## Calculated band gaps of crystals that contain sodium

FLEUR MaX-R8.1 calculations with PBEsol supplied the band gaps of the 14 crystals that contain sodium tabulated below. Being fixed by the formula, the mean atomic mass is listed for reference and was not calculated.

| crystal | structure | band gap (eV) | mean atomic mass (u) |
|---|---|---|---|
| NaBiSe2 | R-3m | 1.045 | 97.5 |
| NaBiS2 | R-3m | 1.395 | 74.0 |
| NaSnAs | P6_3mc | 0.222 | 72.2 |
| Na3Hg | Fm-3m | 0.000 | 67.4 |
| NaLi2Pb | Heusler | 0.000 | 61.0 |
| NaTaN2 | R-3m | 1.241 | 58.0 |
| NaMgSb | P4/nmm | 1.017 | 56.4 |
| BaNa2BrN | P4/mmm | 0.000 | 55.4 |
| NaZnAs | P4/nmm | 0.407 | 54.4 |
| NaNi2 | cubic Laves | 0.000 | 46.8 |
| NaLiSe | half-Heusler | 2.486 | 36.3 |
| Na2Mg3P2S | P4/mmm | 0.000 | 26.6 |
| Na2O | antifluorite | 1.937 | 20.7 |
| Na2Li | P-3m1 | 0.000 | 17.6 |

Across these crystals, mean atomic masses and band gaps vary without evident connection. NaMgSb and BaNa2BrN have nearly the same mean atomic mass, 56.4 u and 55.4 u, but clearly different band gaps, 1.017 eV and 0.000 eV.